Below are the surface energy, density of states near the Fermi level and work function for 15 films that contain tungsten, calculated with PBE as implemented in GPAW.

```json
[
  {"crystal": "TiW(010)", "crystal structure": "Cmmm", "film": "6.8 Å", "surface energy (J/m²)": 2.460, "DOS within 0.2 eV of the Fermi level (states/eV per atom)": 1.6, "work function (eV)": 4.67},
  {"crystal": "NbW(010)", "crystal structure": "Cmme", "film": "6.9 Å", "surface energy (J/m²)": 2.777, "DOS within 0.2 eV of the Fermi level (states/eV per atom)": 1.0, "work function (eV)": 4.67},
  {"crystal": "Ni2WMo2(100)", "crystal structure": "C2/m", "film": "11.9 Å", "surface energy (J/m²)": 2.752, "DOS within 0.2 eV of the Fermi level (states/eV per atom)": 0.9, "work function (eV)": 4.24},
  {"crystal": "TaWSi2Ge2(100)", "crystal structure": "C2/m", "film": "4.1 Å", "surface energy (J/m²)": 1.578, "DOS within 0.2 eV of the Fermi level (states/eV per atom)": 0.9, "work function (eV)": 4.40},
  {"crystal": "VW2Si6(001)", "crystal structure": "Fmmm", "film": "6.8 Å", "surface energy (J/m²)": 2.233, "DOS within 0.2 eV of the Fermi level (states/eV per atom)": 0.7, "work function (eV)": 4.44},
  {"crystal": "TiW4(0001)", "crystal structure": "R-3m", "film": "13.8 Å", "surface energy (J/m²)": 3.253, "DOS within 0.2 eV of the Fermi level (states/eV per atom)": 0.7, "work function (eV)": 4.08},
  {"crystal": "VWSi4(110)", "crystal structure": "C2/m", "film": "5.9 Å", "surface energy (J/m²)": 2.199, "DOS within 0.2 eV of the Fermi level (states/eV per atom)": 0.7, "work function (eV)": 4.88},
  {"crystal": "WB(001)", "crystal structure": "Cmcm", "film": "6.2 Å", "surface energy (J/m²)": 3.425, "DOS within 0.2 eV of the Fermi level (states/eV per atom)": 0.6, "work function (eV)": 4.49},
  {"crystal": "W2B(101)", "crystal structure": "I4/mcm", "film": "9.1 Å", "surface energy (J/m²)": 3.349, "DOS within 0.2 eV of the Fermi level (states/eV per atom)": 0.6, "work function (eV)": 4.35},
  {"crystal": "WGe2(100)", "crystal structure": "I4/mmm", "film": "10.0 Å", "surface energy (J/m²)": 1.890, "DOS within 0.2 eV of the Fermi level (states/eV per atom)": 0.6, "work function (eV)": 4.68},
  {"crystal": "W2MoSi6(100)", "crystal structure": "Fmmm", "film": "4.6 Å", "surface energy (J/m²)": 2.184, "DOS within 0.2 eV of the Fermi level (states/eV per atom)": 0.6, "work function (eV)": 4.55},
  {"crystal": "W2MoSi4Ge2(110)", "crystal structure": "Imm2", "film": "9.3 Å", "surface energy (J/m²)": 2.253, "DOS within 0.2 eV of the Fermi level (states/eV per atom)": 0.5, "work function (eV)": 4.61},
  {"crystal": "NbW2Si6(110)", "crystal structure": "C2/m", "film": "8.6 Å", "surface energy (J/m²)": 2.243, "DOS within 0.2 eV of the Fermi level (states/eV per atom)": 0.4, "work function (eV)": 4.72},
  {"crystal": "WMoN2(110)", "crystal structure": "I4mm", "film": "8.0 Å", "surface energy (J/m²)": 1.750, "DOS within 0.2 eV of the Fermi level (states/eV per atom)": 0.4, "work function (eV)": 3.70},
  {"crystal": "TiWO4(100)", "crystal structure": "I-4m2", "film": "7.9 Å", "surface energy (J/m²)": 0.789, "DOS within 0.2 eV of the Fermi level (states/eV per atom)": 0.1, "work function (eV)": 3.88}
]
```

In this table the work function and the density of states near the Fermi level show no clear relation to each other. TiW(010) and WGe2(100) have nearly the same work function (4.67 eV and 4.68 eV), yet their density of states near the Fermi level differs clearly, at 1.6 states/eV per atom and 0.6 states/eV per atom. The work function spans from 3.70 eV for WMoN2(110) up to 4.88 eV for VWSi4(110). The mean work function is 4.60 eV over the 6 crystals that contain silicon and 4.31 eV over the others.